### A table of minimum direct gap and effective electron mass for crystals of four elements

The table below lists the minimum direct gap and effective electron mass of 9 crystals of four elements, all calculated with PBE in CP2K.

| crystal | structure | minimum direct gap (eV) | electron mass (mₑ) |
|---|---|---|---|
| TaNbAl2O8 | Immm | 1.584 | 0.91 |
| ScInCu2O4 | C2/m | 1.006 | 0.50 |
| Lu2TaPO8 | Cm | 3.326 | 1.29 |
| LaAl2BiO6 | I-42m | 2.389 | 0.29 |
| Zn2WMoO8 | I-4 | 3.005 | 1.10 |
| NaLiI6O16 | P-4 | 2.937 | 1.16 |
| Ca2ZrSnO6 | P4/mmm | 2.680 | 0.30 |
| V3GeTe5Se | Fmm2 | 0.445 | 0.48 |
| MgCd4TeS4 | I-4m2 | 0.631 | 0.11 |

At the top end of the minimum direct gap range sits Lu2TaPO8 with 3.326 eV, and at the bottom end sits V3GeTe5Se with 0.445 eV. Crystals with a larger effective electron mass tend to have a larger minimum direct gap as well, though there are exceptions. Counterexample: TaNbAl2O8, effective electron mass 0.91 mₑ, minimum direct gap 1.584 eV, against Ca2ZrSnO6, effective electron mass 0.30 mₑ, minimum direct gap 2.680 eV. The effective electron mass is larger for TaNbAl2O8, the minimum direct gap smaller.